## Crystals of space group Pmn2_1: density and mean nearest-neighbour distance

Calculated values of the density and mean nearest-neighbour distance for 18 crystals of space group Pmn2_1 are collected in the table. The calculations used MACE-MPA-0 in MACE. Unlike the other columns, the mean atomic mass is not calculated but taken from the formula.

| crystal | density (g/cm³) | mean atomic mass (u) | mean nearest-neighbour distance (Å) |
|---|---|---|---|
| AgAuPdSn | 11.99 | 132.5 | 2.9047 |
| AlGaInSb3 | 5.03 | 96.1 | 2.7067 |
| ScNbGe2 | 6.63 | 70.8 | 2.6416 |
| AlInSbAs | 4.85 | 84.6 | 2.5793 |
| TaNbAsP | 9.56 | 94.9 | 2.5439 |
| Zn2TeSe | 5.26 | 84.3 | 2.5402 |
| ZrNiGe2 | 7.49 | 73.8 | 2.4864 |
| PtIrSiGe | 13.04 | 122.0 | 2.4626 |
| NiPtGe2 | 10.73 | 99.8 | 2.4567 |
| FeTeSe | 7.78 | 87.5 | 2.4180 |
| ZrVCo2Si2 | 6.46 | 52.7 | 2.3952 |
| Fe2SiGe | 7.00 | 53.1 | 2.3258 |
| MnCu2SiS4 | 3.74 | 42.3 | 2.2272 |
| Si2SnC | 4.24 | 46.7 | 2.0825 |
| AlGaPN | 3.77 | 35.4 | 2.0449 |
| NbAlO4 | 3.70 | 30.6 | 1.8805 |
| GaBSbN | 5.85 | 54.1 | 1.8366 |
| AlHO2 | 3.41 | 15.0 | 1.3691 |

The mean nearest-neighbour distance ranges from 1.3691 Å for AlHO2 to 2.9047 Å for AgAuPdSn. A higher mean atomic mass mostly goes with a larger mean nearest-neighbour distance in this table. Against this tendency, NiPtGe2 has a higher mean atomic mass than ScNbGe2 (99.8 u against 70.8 u) and still a smaller mean nearest-neighbour distance (2.4567 Å against 2.6416 Å). Another case to look at is PtIrSiGe compared with AlInSbAs. Although PtIrSiGe has the higher mean atomic mass of the two, at 122.0 u against 84.6 u, its mean nearest-neighbour distance is smaller: 2.4626 Å for PtIrSiGe, 2.5793 Å for AlInSbAs.